## Results for crystals that contain gallium: minimum direct gap, mean nearest-neighbour distance and formation energy

The minimum direct gap, mean nearest-neighbour distance and formation energy in this table rest on calculations with PBEsol+D3 in SIESTA and cover 13 crystals that contain gallium. Unlike the other columns, the mean atomic mass follows directly from the formula, not from the calculations.

<table>
<tr><th>crystal</th><th>structure</th><th>mean atomic mass (u)</th><th>minimum direct gap (eV)</th><th>mean nearest-neighbour distance (Å)</th><th>formation energy (eV/atom)</th></tr>
<tr><td>GaAgTeSe</td><td>I2_12_12_1</td><td>96</td><td>0.41</td><td>2.527</td><td>-0.2648</td></tr>
<tr><td>GaIn3Se4</td><td>P3m1</td><td>91</td><td>0.18</td><td>2.608</td><td>-0.5213</td></tr>
<tr><td>Ga2TeSe</td><td>P3m1</td><td>87</td><td>0.29</td><td>2.503</td><td>-0.4279</td></tr>
<tr><td>Ga2TeSe</td><td>R3m</td><td>87</td><td>0.24</td><td>2.500</td><td>-0.4241</td></tr>
<tr><td>GaCuTeSe</td><td>I2_12_12_1</td><td>85</td><td>0.31</td><td>2.455</td><td>-0.2492</td></tr>
<tr><td>Ga4TeSe2S</td><td>P3m1</td><td>75</td><td>0.59</td><td>2.458</td><td>-0.5278</td></tr>
<tr><td>Ga4Se3S</td><td>R3m</td><td>68</td><td>0.89</td><td>2.430</td><td>-0.6254</td></tr>
<tr><td>AlGa3Sb2P2</td><td>Amm2</td><td>68</td><td>0.27</td><td>2.461</td><td>-0.2100</td></tr>
<tr><td>AlGaCu2Se4</td><td>I-4</td><td>67</td><td>0.75</td><td>2.399</td><td>-0.4756</td></tr>
<tr><td>GaIn2P3</td><td>I-4m2</td><td>65</td><td>0.94</td><td>2.460</td><td>-0.2372</td></tr>
<tr><td>Ga3AsP2</td><td>Imm2</td><td>58</td><td>1.46</td><td>2.370</td><td>-0.3733</td></tr>
<tr><td>AlGaCu2S4</td><td>I-4</td><td>44</td><td>1.57</td><td>2.269</td><td>-0.8051</td></tr>
<tr><td>MgGa2GeN4</td><td>Pmm2</td><td>37</td><td>0.95</td><td>1.893</td><td>-0.7716</td></tr>
</table>

No crystal here exceeds GaIn3Se4 in mean nearest-neighbour distance (2.608 Å), and none falls below MgGa2GeN4 (1.893 Å). The mean nearest-neighbour distance and the mean atomic mass mostly rise together: a larger mean nearest-neighbour distance usually comes with a higher mean atomic mass. AlGa3Sb2P2 runs against this trend. Its mean nearest-neighbour distance is larger than that of GaCuTeSe (2.461 Å against 2.455 Å), yet its mean atomic mass is lower (68 u against 85 u).